Computed volume per atom, density and formation energy across crystals that contain titanium

The following table gathers 10 crystals that contain titanium, together with their volume per atom, density and formation energy as calculated at the r2SCAN+D3(BJ) level in the unnamed plane-wave code. The mean atomic mass in the table is not a result of the calculations, since it follows directly from the chemical formula.

```
crystal      structure  mean atomic mass (u)  volume per atom (Å³)  density (g/cm³)  formation energy (eV/atom)
ZrTi3Se4S4          Cm                    57                 21.70              4.3                     -1.4960
TiSeS             P2/m                    53                 20.47              4.3                     -1.4439
ZrTiSe5S            Pm                    71                 22.26              5.3                     -1.1315
TiTeS               Cm                    69                 23.84              4.8                     -1.0848
TiTaSe4          P-6m2                    91                 21.81              6.9                     -1.0509
TiReMo2S8         Pmm2                    57                 17.81              5.3                     -0.9868
ZrTiSi2         Pmn2_1                    49                 15.94              5.1                     -0.9217
TiS5              Cmcm                    35                 20.13              2.9                     -0.7638
HfTiV2Si8           Cm                    46                 13.71              5.6                     -0.4330
Hf4TiTa3Si8       Pmm2                    96                 16.34              9.7                     -0.4011
```

There is a general tendency in the table for the volume per atom to decrease as the formation energy increases. Not every pair follows the trend. Compare TiTeS and ZrTi3Se4S4: the formation energy is -1.0848 eV/atom for TiTeS and -1.4960 eV/atom for ZrTi3Se4S4, while the volume per atom is 23.84 Å³ and 21.70 Å³, so here the volume per atom is larger for the crystal whose formation energy is higher.